In the following table I have gathered the minimum direct gaps of 6 crystals that contain lithium, which were obtained from PW91 calculations carried out in Quantum ESPRESSO. The geometries were not relaxed as part of these calculations, but had been relaxed beforehand with PBE. While the other values come from the calculations, the mean atomic mass is fixed by the formula of each crystal.

```
crystal     structure  mean atomic mass (u)  minimum direct gap (eV)
Li2BiPF12         P-1                  30.1                      2.5
Li2BiAsF12        P-1                  32.9                      2.8
Li2BiSbF12        P-1                  35.8                      2.9
Li2TaNbO6         R-3                  38.4                      3.0
NaLiTaNbO6         R3                  40.0                      3.2
LiTaO3           Cmcm                  47.2                      3.8
```

Sorting the table by mean atomic mass gives the same order of crystals as sorting it by minimum direct gap, and this holds for every crystal. A mean minimum direct gap of 3.3 eV is found for the 3 crystals that contain tantalum, against 2.7 eV for all the others. The minimum direct gap ranges from 2.5 eV for Li2BiPF12, which has the smallest minimum direct gap, up to 3.8 eV for LiTaO3, which has the largest minimum direct gap.